Using PBE in VASP, volume per atom, maximum atomic spin moment and formation energy were calculated for 9 crystals of space group Pbcm, and the table gives the results. Mean atomic masses are taken from the formula and are not results of the calculations.

```
crystal,mean atomic mass (u),volume per atom (Å³),max. spin moment of an atom (μB),formation energy (eV/atom)
Ca3Mn2Ga2,53,23.81,3.39,-0.092
HfMn2Si2,69,13.55,1.93,-0.608
CaVPd,66,21.13,1.65,-0.117
VFe2Si2,44,11.92,1.48,-0.446
V3Ga2In,68,15.63,1.11,0.038
HfAl2Co2,70,14.17,0.68,-0.499
HfV2SiGe,76,15.37,0.00,-0.472
Y3Ni2SiGe,69,19.34,0.00,-0.724
Y3Co2Ge2,76,19.52,0.00,-0.626
```

The volume per atom does not follow the formation energy in any clear way across these crystals.